Maximum shift of a host atom, defect formation energy and outward shift of the neighbours for a set of point defects in crystals that contain tellurium

Below are the maximum shift of a host atom, defect formation energy and outward shift of the neighbours of 11 point defects in crystals that contain tellurium. They come from PET-OMat-S+D3(BJ) calculations in UPET 0.3.1.

```
crystal      crystal structure                                                defect  max. shift of a host atom (Å)  defect formation energy (eV)  mean outward shift of neighbours (Å)
Zn6Te5Se                  P3m1            Te vacancy (site 4 of 5), cell of 35 atoms                          0.859                         3.088                                -0.493
MgZnCd3Te5                 R3m  Te vacancy (next to 3 Cd and 1 Mg), cell of 29 atoms                          0.843                         2.558                                -0.393
CuAgHgSnTe4                I-4                          Hg vacancy, cell of 31 atoms                          0.345                         0.923                                -0.331
Sb2Te3                       –     Te vacancy (3-fold site), sheet, cell of 44 atoms                          0.225                         1.155                                -0.165
BiSbTe3                 P2_1/m  Te vacancy (next to 3 Bi and 3 Sb), cell of 29 atoms                          0.276                         1.882                                -0.083
ZnTe                    P6_3mc     Zn-on-Te antisite (site 1 of 2), cell of 32 atoms                          0.079                         4.181                                -0.065
ReTeS                    F-43m                           S vacancy, cell of 23 atoms                          0.043                         3.718                                -0.017
Bi2SbTe3                  P3m1            Sb vacancy (site 2 of 2), cell of 35 atoms                          0.171                         0.908                                 0.003
Cd3HgTe4                    Pm     Hg-on-Cd antisite (site 2 of 3), cell of 32 atoms                          0.010                         0.548                                 0.009
Ga4TeSe2S                 P3m1                    Se-on-S antisite, cell of 32 atoms                          0.043                         0.185                                 0.043
WMoTe2Se2                 P3m1    Te-on-Se antisite (next to 3 Mo), cell of 24 atoms                          0.055                         0.617                                 0.054
```

For maximum shift of a host atom, the Te vacancy in Zn6Te5Se stands at the top with 0.859 Å. The Hg-on-Cd antisite in Cd3HgTe4 stands at the bottom with 0.010 Å. In most cases, a larger maximum shift of a host atom goes with a smaller outward shift of the neighbours.

Compare the Te-on-Se antisite in WMoTe2Se2 with the Hg-on-Cd antisite in Cd3HgTe4. The maximum shift of a host atom of the Te-on-Se antisite in WMoTe2Se2 is larger, at 0.055 Å against 0.010 Å. But its outward shift of the neighbours is larger, at 0.054 Å against 0.009 Å. For the 3 crystals that contain zinc, the maximum shift of a host atom averages 0.594 Å. The remaining crystals average 0.146 Å.

Defect energies are for neutral defects, with atoms exchanged with the pure elements.